Below you'll find minimum direct gaps for 8 crystals that contain tantalum. These are calculated values (SCAN, run in VASP 6.6.1). Structural relaxation was done separately, with PBE, before any of these values were calculated. The mean atomic mass doesn't come out of the calculations at all. It is fixed by the formula.

\begin{tabular}{lrr}
\hline
crystal & minimum direct gap (eV) & mean atomic mass (u) \\
\hline
Sr2TaGaO6 (C2/m) & 4.467 & 52.19 \\
LuTaO4 (P2\_1) & 3.748 & 69.99 \\
Li2TaNbO6 (Cm) & 3.676 & 38.37 \\
ScTaO4 (Cmmm) & 2.900 & 48.32 \\
TaNO (P2\_1/c) & 2.469 & 70.32 \\
Ta3SbO10 (Pm) & 2.043 & 58.90 \\
TaTlO4 (Cmc2\_1) & 1.167 & 74.89 \\
TaAu3Se3S (R3m) & 0.888 & 130.10 \\
\hline
\end{tabular}

Sr2TaGaO6 has the largest minimum direct gap in the table (4.467 eV), and TaAu3Se3S has the smallest minimum direct gap (0.888 eV). Crystals with a higher mean atomic mass mostly have a smaller minimum direct gap, though not in every case. It doesn't hold for Sr2TaGaO6 and Li2TaNbO6. With 52.19 u against 38.37 u, Sr2TaGaO6 has the higher mean atomic mass of the two, yet its minimum direct gap (4.467 eV) is larger than that of Li2TaNbO6 (3.676 eV). One caveat: these calculations say nothing about whether every crystal here can be made, and some are purely hypothetical.